### Computed maximum atomic spin moment and band gap on the k-point mesh for a set of crystals of space group I422

Calculations with r2SCAN, carried out in VASP 6.6.1, gave the maximum atomic spin moment and band gap on the k-point mesh of 9 crystals of space group I422 shown in the table. Before the properties were calculated, each structure had been relaxed at the PBE+U level. A gap below 0.1 eV counts as zero. Unlike the other columns, the mean atomic mass was derived from the chemical formula rather than from the calculations.

```
crystal    max. spin moment of an atom (μB)  gap on the k-point mesh (eV)  mean atomic mass (u)
CaNi2F8                                 1.0                          1.61                 28.13
SrNi2F8                                 1.0                          1.63                 32.45
NaNi2BiF8                               1.8                          2.21                 41.78
NaLuCo2F8                               2.8                          2.33                 38.98
KLuCo2F8                                2.8                          1.77                 40.33
BaMn2F8                                 3.8                          3.23                 36.29
SrMn2F8                                 3.8                          3.16                 31.77
MgMn2F8                                 3.8                          2.74                 26.02
LiLaMn2F8                               4.6                          3.87                 33.98
```

Of the crystals in the table, LiLaMn2F8 had the largest band gap on the k-point mesh (3.87 eV) and CaNi2F8 the smallest band gap on the k-point mesh (1.61 eV). When the crystals were compared pairwise, the one with the larger band gap on the k-point mesh usually also had the larger maximum atomic spin moment. For NaNi2BiF8 and KLuCo2F8, the relation was reversed: NaNi2BiF8 had the larger band gap on the k-point mesh (2.21 eV, compared with 1.77 eV), yet its maximum atomic spin moment (1.8 μB) was smaller than that of KLuCo2F8 (2.8 μB). The 4 crystals that contain manganese had a mean band gap on the k-point mesh of 3.25 eV, compared with 1.91 eV for the remainder.

The calculations say nothing about whether each of these crystals can be prepared. Some have only been proposed in theory.